Table of minimum optical phonon frequency, mean nearest-neighbour distance and density for crystals of space group P4mm

Below are the minimum optical phonon frequency, mean nearest-neighbour distance and density of 7 crystals of space group P4mm. They were calculated with EAM. The program was LAMMPS.

| crystal | min. optical phonon at Γ (cm⁻¹) | mean nearest-neighbour distance (Å) | density (g/cm³) |
|---|---|---|---|
| FeCoNiPd | 152.5 | 2.474 | 9.56 |
| Fe2Co3Pt3 | 94.5 | 2.500 | 14.65 |
| Fe2Co2Ni3Pt | 111.8 | 2.504 | 10.94 |
| Fe2Co3Ni3 | 146.8 | 2.507 | 8.63 |
| Co2NiAg | 97.8 | 2.526 | 9.19 |
| Fe2Co3Pd3 | 116.4 | 2.526 | 9.90 |
| Co3Pd3Pt2 | 90.1 | 2.584 | 13.79 |

Crystals with a higher minimum optical phonon frequency mostly have a lower density. Fe2Co3Pd3 and Co2NiAg go against this tendency. The minimum optical phonon frequency of Fe2Co3Pd3 is higher, at 116.4 cm⁻¹ against 97.8 cm⁻¹. Yet its density is higher, at 9.90 g/cm³ against 9.19 g/cm³.